**Table of crystals that contain nickel with their computed Poisson's ratio, bulk modulus, Young's modulus and transverse speed of sound**

For 9 crystals that contain nickel we calculated the Poisson's ratio, bulk modulus, Young's modulus and transverse speed of sound with PET-OMat-S in UPET 0.3.1, and the table collects the results.

| crystal | Poisson's ratio | bulk modulus (GPa) | Young's modulus (GPa) | transverse speed of sound (km/s) |
|---|---|---|---|---|
| Ni3Pd3C2 (C2) | 0.37 | 174.3 | 137.97 | 2.3 |
| Al2NiPt5 (I4/mmm) | 0.32 | 207.1 | 218.49 | 2.3 |
| Co2Ni (I4/mmm) | 0.27 | 173.9 | 241.91 | 3.2 |
| Ga2Ni3Sn2 (C2/m) | 0.30 | 90.4 | 107.79 | 2.3 |
| Ni2SeS (P-6m2) | 0.43 | 118.5 | 46.67 | 1.6 |
| LaCoNiGe2 (P4/nmm) | 0.32 | 102.9 | 109.62 | 2.3 |
| AlNi2Ge (Heusler) | 0.38 | 150.1 | 107.35 | 2.3 |
| Ti6AlNi (Pm-3) | 0.32 | 113.0 | 119.48 | 3.0 |
| NiPdSi (half-Heusler) | 0.40 | 158.4 | 98.59 | 2.2 |

If you scan the Poisson's ratio column, the top value belongs to Ni2SeS with 0.43 and the bottom value to Co2Ni with 0.27. The transverse speed of sound and the Poisson's ratio mostly pull in opposite directions here. Where the transverse speed of sound is higher, the Poisson's ratio is usually lower. One pair that breaks the pattern is Ti6AlNi and Ga2Ni3Sn2. The transverse speed of sound of Ti6AlNi is 3.0 km/s and that of Ga2Ni3Sn2 is 2.3 km/s, yet the Poisson's ratio of Ti6AlNi, 0.32, is higher than the 0.30 of Ga2Ni3Sn2.